### Table of Fermi velocity, density of states near the Fermi level and density for crystals that contain cobalt

This page collects 7 crystals that contain cobalt together with their Fermi velocity, density of states near the Fermi level and density, which we calculated with PBEsol using VASP.

| crystal | structure | mean Fermi velocity (×10⁵ m/s) | DOS within 0.2 eV of the Fermi level (states/eV per atom) | density (g/cm³) |
|---|---|---|---|---|
| ZnCoSO | P3m1 | 1.4 | 0.651 | 4.898 |
| Co2NiSn | F-43m | 1.7 | 1.598 | 9.768 |
| CoCuAg | Imm2 | 2.3 | 1.378 | 9.873 |
| Co2PI | R-3m | 2.6 | 0.724 | 7.611 |
| TiCoPtRu | Pmmm | 3.4 | 0.976 | 12.717 |
| CoCuTeSe | R3m | 3.9 | 0.651 | 8.137 |
| CoGe | zinc blende | 5.1 | 0.617 | 6.257 |

On the whole, the density follows the density of states near the Fermi level: where the density of states near the Fermi level is higher, the density tends to be higher too. One exception to this is Co2NiSn, which has a higher density of states near the Fermi level than TiCoPtRu (1.598 states/eV per atom against 0.976 states/eV per atom), yet its density of 9.768 g/cm³ is lower than the 12.717 g/cm³ of TiCoPtRu. Looking at the density, the values span from 4.898 g/cm³ for ZnCoSO to 12.717 g/cm³ for TiCoPtRu.